Below you'll find the densities of states near the Fermi level of 9 crystals of space group I4/mmm. Everything was calculated in VASP 6.6.1 at the SCAN level. All structures had already been relaxed with PBE before these calculations. The mean atomic mass follows directly from the chemical formula, so no calculation was needed for it.

| crystal | DOS within 0.2 eV of the Fermi level (states/eV per atom) | mean atomic mass (u) |
|---|---|---|
| CaPd2Ge2 | 0.489 | 79.64 |
| HfAl3 | 0.310 | 64.86 |
| TiNb2N3 | 0.452 | 45.95 |
| LaMnPb2 | 0.530 | 152.06 |
| CoNi2Si6 | 0.147 | 38.31 |
| SrMnSi2 | 0.567 | 49.68 |
| BaMnSb2 | 0.473 | 108.95 |
| WSi2 | 0.070 | 80.00 |
| TaAl3 | 0.146 | 65.47 |

The range of density of states near the Fermi level runs from 0.070 states/eV per atom for WSi2 up to 0.567 states/eV per atom for SrMnSi2. There's no obvious trend connecting mean atomic mass with density of states near the Fermi level in these data. Of the crystals listed, 3 contain manganese. Their density of states near the Fermi level averages 0.523 states/eV per atom, against 0.269 states/eV per atom for the remaining ones.